In the table that follows, 7 films with (100) faces are listed together with their ionisation energy and band gap. These values were not measured but calculated, with HSE06@PBE in GPAW. The crystal structures had been relaxed beforehand with PBE.

| crystal | crystal structure | film | ionisation energy (eV) | band gap (eV) |
|---|---|---|---|---|
| Na3HF2(100) | C2/m | 10.0 Å | 5.315 | 4.5 |
| Na2HgO2(100) | I4/mmm | 3.5 Å | 4.483 | 3.2 |
| Mg4ZnS5(100) | C2/m | 5.3 Å | 5.808 | 2.5 |
| Cd3Te2S(100) | I-4m2 | 4.5 Å | 5.810 | 2.3 |
| Cd2HgTe3(100) | I-4m2 | 7.1 Å | 5.592 | 1.8 |
| Al2GaP2N(100) | I-4m2 | 7.3 Å | 5.497 | 1.7 |
| KMgSb(100) | P4/nmm | 19.4 Å | 3.995 | 1.6 |

Of all the crystals listed, Na3HF2(100) had the largest band gap and KMgSb(100) the smallest. In this table, knowing the band gap of a crystal said little about its ionisation energy.